Degree of spin polarisation near the Fermi level, mean nearest-neighbour distance, net spin moment per atom and density of states near the Fermi level, computed for crystals of space group P4/mmm

The table lists degree of spin polarisation near the Fermi level, mean nearest-neighbour distance, net spin moment per atom and density of states near the Fermi level for 11 crystals of space group P4/mmm. All values were calculated at the PBEsol level with VASP.

```
crystal    degree of spin polarisation (%)  mean nearest-neighbour distance (Å)  net moment per atom (μB)  DOS within 0.2 eV of the Fermi level (states/eV per atom)
CaSm                                 82.47                                3.647                       3.4                                                       5.21
LaMg2Mn                              12.96                                2.944                       0.9                                                       1.03
CsTiICl2                            100.00                                2.807                       0.4                                                       0.75
Fe6SiGe                              60.47                                2.496                       1.5                                                       0.81
Fe4Ni3Pt                             34.89                                2.493                       1.6                                                       0.65
MnAl2                                 5.42                                2.484                       0.4                                                       0.55
Fe3Ni                                55.11                                2.433                       2.1                                                       1.15
V2SiN                                 4.57                                2.236                       0.0                                                       0.88
Sr2Mn2O5                             40.09                                2.053                       0.8                                                       0.12
Ca2NbFeO6                            56.14                                2.041                       0.3                                                       0.29
Sr2VCoO6                             57.93                                2.026                       0.2                                                       0.41
```

Crystals with a higher density of states near the Fermi level tend to have a larger mean nearest-neighbour distance. Fe3Ni departs from the tendency relative to CsTiICl2: density of states near the Fermi level 1.15 states/eV per atom against 0.75 states/eV per atom, mean nearest-neighbour distance 2.433 Å against 2.807 Å. Its mean nearest-neighbour distance is thus smaller although its density of states near the Fermi level is higher. Mean nearest-neighbour distance: maximum 3.647 Å for CaSm, minimum 2.026 Å for Sr2VCoO6.